The table lists formation energy and lattice parameter a for 9 crystals of space group R3 that contain molybdenum, calculated with MACE-MPA-0 in MACE 0.3.16.

```
crystal     formation energy (eV/atom)  a (Å)
Nb3CoAgMo3                        0.14   7.12
Ta3Co2WMo3                        0.09   7.65
Ta3CoW2Mo3                        0.01   7.76
Fe3MoGe4                         −0.07   6.75
Nb3AlCuMo3                       −0.10   7.13
Mn3MoGe4                         −0.16   6.84
Cr3MoSi4                         −0.32   6.68
Co3MoSi3Ge                       −0.40   6.46
TaWMoN3                          −0.53   4.96
```

Formation energy ranges from −0.53 eV/atom for TaWMoN3 to 0.14 eV/atom for Nb3CoAgMo3. On the whole, lattice parameter a follows formation energy. Entries with a higher formation energy mostly show a larger lattice parameter a. Nb3CoAgMo3 and Ta3CoW2Mo3 deviate from this tendency. Nb3CoAgMo3 has the higher formation energy of the two (0.14 eV/atom against 0.01 eV/atom), yet its lattice parameter a is smaller than that of Ta3CoW2Mo3 (7.12 Å against 7.76 Å). Of the crystals in the table, 4 contain cobalt. Their mean formation energy is −0.04 eV/atom, compared with −0.24 eV/atom for the others.